# Calculated minimum optical phonon frequency, maximum zone-centre phonon frequency without LO shift and minimum direct gap for crystals that contain selenium

So what's in the table: 11 crystals that contain selenium, with minimum optical phonon frequency, maximum zone-centre phonon frequency without LO shift and minimum direct gap for each, worked out using PBE+D3(BJ) in GPAW 26.7.0.

```
crystal           min. optical phonon at Γ (cm⁻¹)  max. phonon at Γ, no LO shift (cm⁻¹)  minimum direct gap (eV)
Li2Be2SeC (P4mm)                              176                                   689                    1.850
Cu2WSe2S2 (Fmm2)                               73                                   436                    1.352
AsPSe3 (C2/m)                                  58                                   335                    0.347
Hf3Se2S4 (P-3m1)                               21                                   328                    1.315
WMoTe2Se2 (P3m1)                               30                                   322                    1.173
ZrHf2Se5S (P3m1)                               20                                   313                    0.879
GaSe (P-6m2)                                   20                                   310                    0.787
ZnSe (P6_222)                                  46                                   240                    0.766
ZrHf2Se6 (P-31m)                               58                                   231                    1.143
Zn2TeSe (P3m1)                                 42                                   215                    0.566
Cd2TeSe (P3m1)                                 26                                   176                    0.255
```

There's a general trend here: the larger the minimum direct gap, the higher the maximum zone-centre phonon frequency without LO shift, more or less. It doesn't hold for ZrHf2Se6 compared with AsPSe3. Its minimum direct gap is larger (1.143 eV against 0.347 eV), yet its maximum zone-centre phonon frequency without LO shift, at 231 cm⁻¹, is lower than that of AsPSe3, at 335 cm⁻¹.